**Computed mean nearest-neighbour distance and surface energy of films that contain tin**

Below are calculated mean nearest-neighbour distance and surface energy for 15 films that contain tin. The calculations used PBEsol and ran in VASP 6.6.1.

```
crystal          crystal structure    film  mean nearest-neighbour distance (Å)  surface energy (J/m²)
Si2SnN4(010)                P2_1/m   7.6 Å                                 1.74                   2.06
ZnSn2O5(001)                  Cmcm   5.1 Å                                 1.97                   1.88
Sc2Ni2Sn(100)               P4/mbm   7.0 Å                                 2.54                   1.64
SnSiO4(010)               P2_12_12   7.4 Å                                 1.75                   1.15
PdSn4(001)                    Ccce   6.4 Å                                 2.64                   0.76
SrCaSn(010)                   Pnma   5.1 Å                                 3.21                   0.64
AuSnBi(11-20)                 P3m1   6.3 Å                                 2.81                   0.63
SnAs(110)                rock salt   4.0 Å                                 2.70                   0.48
GeSn3(001)                    C2/c   6.0 Å                                 2.85                   0.44
InSn(010)                     C2/m   6.6 Å                                 3.09                   0.42
CdSnBiSb(11-20)                R3m   9.4 Å                                 2.80                   0.40
Sn7Se5S2(100)                 C2/m   8.4 Å                                 2.72                   0.36
PbSnS2(100)                   C2/m   8.2 Å                                 2.65                   0.28
SnTe(001)                rock salt   6.3 Å                                 2.90                   0.19
Cs2SnBr6(111)                Fm-3m  12.5 Å                                 2.87                   0.07
```

Crystals with a larger mean nearest-neighbour distance mostly have a lower surface energy. The rule is not strict, though. SrCaSn(010) and PbSnS2(100) go against the trend. The mean nearest-neighbour distance is 3.21 Å for SrCaSn(010) and 2.65 Å for PbSnS2(100). But the surface energy is 0.64 J/m² for SrCaSn(010) and 0.28 J/m² for PbSnS2(100), so it is higher for SrCaSn(010).